Below are the calculated transverse speed of sound, maximum zone-centre phonon frequency without LO shift and Poisson's ratio of 10 crystals that contain antimony. All values come from PET-MAD-S 1.6 calculations in UPET 0.3.1.

```
crystal,transverse speed of sound (km/s),"max. phonon at Γ, no LO shift (cm⁻¹)",Poisson's ratio
Ga7Sb5As2 (R3m),2.5,259,0.24
SrHfBiSb (R3m),2.0,147,0.24
Al5Sb2AsN2 (C2),3.3,618,0.28
PdPtSbAs (P3m1),1.5,185,0.40
Al3In3Sb5As (P3m1),2.2,326,0.29
K2TaSbO6 (P4/mmm),4.5,812,0.21
Al4Sb3As (Amm2),2.7,346,0.27
AlGaBiSb (Pmm2),2.1,312,0.27
In4Sb3P (Pmm2),2.0,289,0.30
Ga4SbAsP2 (Pmm2),2.9,339,0.24
```

In general, the transverse speed of sound is higher where the maximum zone-centre phonon frequency without LO shift is higher. AlGaBiSb and Ga7Sb5As2 run against this tendency. The maximum zone-centre phonon frequency without LO shift is 312 cm⁻¹ for AlGaBiSb and 259 cm⁻¹ for Ga7Sb5As2, but the transverse speed of sound of AlGaBiSb, 2.1 km/s, is lower than that of Ga7Sb5As2, 2.5 km/s.